The effective electron mass and volume per atom in this table were calculated for 6 crystals of space group I-43m that contain sulfur with r2SCAN. The calculations were run in GPAW 26.7.0.

| crystal | electron mass (mₑ) | volume per atom (Å³) |
|---|---|---|
| Cu3SbS4 | 0.18 | 17.985 |
| Li3SbS4 | 1.19 | 20.146 |
| Na3NbS4 | 1.15 | 22.797 |
| Na3TaS4 | 1.24 | 22.905 |
| Na3SbS4 | 0.86 | 23.063 |
| K3SbS4 | 0.61 | 28.875 |

The volume per atom ranges from 17.985 Å³ for Cu3SbS4 to 28.875 Å³ for K3SbS4. In this table, the volume per atom and the effective electron mass show no clear relation to each other. Moving one element down its group gives the series Li3SbS4 20.146 Å³, Na3SbS4 23.063 Å³, K3SbS4 28.875 Å³, and along it the volume per atom grows with each step.